## Lattice parameter b and Young's modulus of crystals of space group Immm that contain nitrogen

For 9 crystals of space group Immm that contain nitrogen, the table gives the lattice parameter b and Young's modulus as calculated with PET-OMAD-S in UPET.

| crystal | b (Å) | Young's modulus (GPa) |
|---|---|---|
| La2Sc3N5 | 4.62 | 208.9 |
| Zr2Hf3N5 | 4.52 | 372.7 |
| HfTi2N3 | 4.32 | 376.2 |
| Zr2HfN3 | 4.53 | 354.2 |
| YSc2N3 | 4.63 | 338.3 |
| YAl4N5 | 4.39 | 315.3 |
| Sc3In2N5 | 4.55 | 283.9 |
| Ti4NbN5 | 4.24 | 381.4 |
| Sc5In2N7 | 4.53 | 306.9 |

On the whole, the lattice parameter b is smaller where the Young's modulus is higher. The tendency does not hold for Zr2HfN3 and YAl4N5: Zr2HfN3 has the higher Young's modulus, 354.2 GPa against 315.3 GPa, but a larger lattice parameter b, 4.53 Å against 4.39 Å. Likewise, YSc2N3 does not fit the pattern when set beside Sc3In2N5. Its Young's modulus is higher (338.3 GPa against 283.9 GPa), yet the lattice parameter b of YSc2N3 is larger than that of Sc3In2N5, 4.63 Å against 4.55 Å.